### Calculated maximum atomic spin moments for crystals of three elements

We run PBEsol calculations in CP2K 2026.2 on 12 crystals of three elements and collect their maximum atomic spin moments in the table below. We don't relax the structures in these runs. That step uses PBE+D3(BJ), a different method, and happens first. The formula alone fixes the mean atomic mass, so that column needs no calculation.

\begin{tabular}{lrrr}
\hline
crystal & structure & mean atomic mass (u) & max. spin moment of an atom (μB) \\
\hline
TaMnS4 & P-6m2 & 60.69 & 1.5 \\
VSbS4 & P3m1 & 50.16 & 1.4 \\
HfVS4 & P2/m & 59.61 & 1.3 \\
TiIrBr6 & C2/c & 89.94 & 1.1 \\
VSn3S8 & Pmm2 & 55.30 & 1.1 \\
TiIrBr6 & C2 & 89.94 & 1.0 \\
Nb3VS8 & Pmm2 & 48.84 & 1.0 \\
TaVS4 & P-6m2 & 60.02 & 0.9 \\
VWS4 & P-6m2 & 60.50 & 0.7 \\
ReTeS & P-6m2 & 115.29 & 0.4 \\
TaFeS4 & P-6m2 & 60.84 & 0.0 \\
NbFeS4 & P-6m2 & 46.17 & 0.0 \\
\hline
\end{tabular}

We find no clear link between maximum atomic spin moment and mean atomic mass across this table.